### Calculated formation energy and mean nearest-neighbour distance for crystals of space group Pmm2

Below you will find 11 crystals of space group Pmm2. Their formation energy and mean nearest-neighbour distance were calculated with MACE-MPA-0, and MACE 0.3.16 was the program used. Only the mean atomic mass is not calculated here. It is simply derived from the formula of each crystal.

```
crystal       formation energy (eV/atom)  mean atomic mass (u)  mean nearest-neighbour distance (Å)
SiGe2SnO8                         -1.974                 35.00                                 1.86
KScSn2O6                          -2.124                 41.75                                 2.10
CsScSO                            -2.021                 56.48                                 2.39
Zr3Co2Ni2Si5                      -0.502                 54.11                                 2.43
Al2In2AsP3                        -0.405                 56.43                                 2.45
TiNbVMoSi4                        -0.307                 50.00                                 2.55
Mn2FeCu4Pt                        -0.011                 76.87                                 2.61
TaInSeS                           -0.770                101.70                                 2.64
AlPt2Mo                           -0.558                128.27                                 2.72
TiAl3                             -0.237                 32.20                                 2.79
LiZr2Hf                            0.214                 91.97                                 3.07
```

The highest formation energy belongs to LiZr2Hf, at 0.214 eV/atom. At the other end sits KScSn2O6, whose formation energy of -2.124 eV/atom is the lowest in the table. One trend stands out: when the formation energy is higher, the mean nearest-neighbour distance is in most cases larger too. Not every pair follows it. Compare Al2In2AsP3 and TaInSeS: the formation energy of Al2In2AsP3 is -0.405 eV/atom, that of TaInSeS is -0.770 eV/atom, but for the mean nearest-neighbour distance we find 2.45 Å for Al2In2AsP3 and 2.64 Å for TaInSeS, so the mean nearest-neighbour distance of Al2In2AsP3 is smaller. Splitting the table into two groups helps. Those that contain oxygen, 3 crystals in all, average -2.040 eV/atom in formation energy, compared with -0.322 eV/atom for the rest.